## Calculated volume per atom and density of crystals that contain ruthenium

Listed below are 10 crystals that contain ruthenium with their volume per atom and density, as obtained from PBE calculations in the unnamed code. Mean atomic mass: obtained from the formula, not computed.

\begin{tabular}{lrrrr}
\hline
crystal & structure & volume per atom (Å³) & density (g/cm³) & mean atomic mass (u) \\
\hline
KRu & I4/mmm & 28.84 & 4.0 & 70.08 \\
Li2Ru & CdI2 type & 14.52 & 4.4 & 38.32 \\
RuS2 & P6\_3/mmc & 19.49 & 4.7 & 55.06 \\
RuSi3 & P6\_3/mmc & 13.72 & 5.6 & 46.33 \\
AlRu & Cmmm & 15.73 & 6.8 & 64.03 \\
Fe2Ru & antifluorite & 13.83 & 8.5 & 70.92 \\
Ag2Ru & antifluorite & 19.89 & 8.8 & 105.60 \\
NbRu3C & P-6m2 & 14.02 & 9.7 & 81.63 \\
AlRu4 & P2\_1/m & 13.90 & 10.3 & 86.25 \\
TaRu2 & P6/mmm & 16.58 & 12.8 & 127.70 \\
\hline
\end{tabular}

Of all entries, KRu has the largest volume per atom, 28.84 Å³, and RuSi3 the smallest volume per atom, 13.72 Å³. No clear relation between density and volume per atom is seen in this table. Dividing the mean atomic mass (u) by the volume per atom (Å³) and multiplying by 1.6605 gives the density in g/cm³.